In the table below, 10 point defects in crystals that contain lithium are listed together with their maximum atomic spin moment and maximum gap near the Fermi level, which were calculated with SCAN using VASP. The geometries were taken from an earlier relaxation with PBEsol.

| crystal | crystal structure | defect | max. spin moment of an atom (μB) | max. gap near the Fermi level (eV) |
|---|---|---|---|---|
| Li2AlFeO4 | Pmn2_1 | N-doped, cell of 32 atoms | 4.036 | 1.313 |
| LiAlO2 | R-3m | 25% Cd, +1% biaxial strain in the (0001) plane | 0.139 | 4.712 |
| NaLiNb2O6 | R3 | Li-on-Nb antisite (site 1 of 2), cell of 40 atoms | 0.721 | 1.689 |
| Li2WO4 | spinel | Ta-doped, cell of 28 atoms | 0.159 | 4.735 |
| LiTaO3 | R3c | Ta-on-Li antisite, cell of 40 atoms | 0.704 | 2.910 |
| Cs2LiInCl4 | P4mm | Se-doped, cell of 32 atoms | 0.525 | 2.696 |
| Li2H2SeO5 | P2_1 | 5% N | 0.596 | 1.903 |
| Li2TaNbO6 | R3 | Li vacancy (site 2 of 2), cell of 39 atoms | 0.125 | 3.628 |
| LiInSe2 | I-42d | In vacancy, cell of 31 atoms | 0.200 | 1.924 |
| Li8PbO6 | R-3 | Li interstitial, cell of 31 atoms | 0.216 | 2.820 |

Crystals with a larger maximum gap near the Fermi level mostly have a smaller maximum atomic spin moment. An exception is found in the Ta-on-Li antisite in LiTaO3 and the In vacancy in LiInSe2: the Ta-on-Li antisite in LiTaO3 has the larger maximum gap near the Fermi level of the two (2.910 eV against 1.924 eV), yet its maximum atomic spin moment is larger than that of the In vacancy in LiInSe2 (0.704 μB against 0.200 μB).

Similarly, the tendency is not reproduced in the comparison of Ta-doped Li2WO4 with the Li vacancy in Li2TaNbO6. Of the two, Ta-doped Li2WO4 has the larger maximum gap near the Fermi level (4.735 eV, compared with 3.628 eV for the Li vacancy in Li2TaNbO6), while its maximum atomic spin moment (0.159 μB) is larger than that of the Li vacancy in Li2TaNbO6 (0.125 μB). Of the crystals listed, Ta-doped Li2WO4 has the largest maximum gap near the Fermi level, at 4.735 eV, and N-doped Li2AlFeO4 the smallest, at 1.313 eV.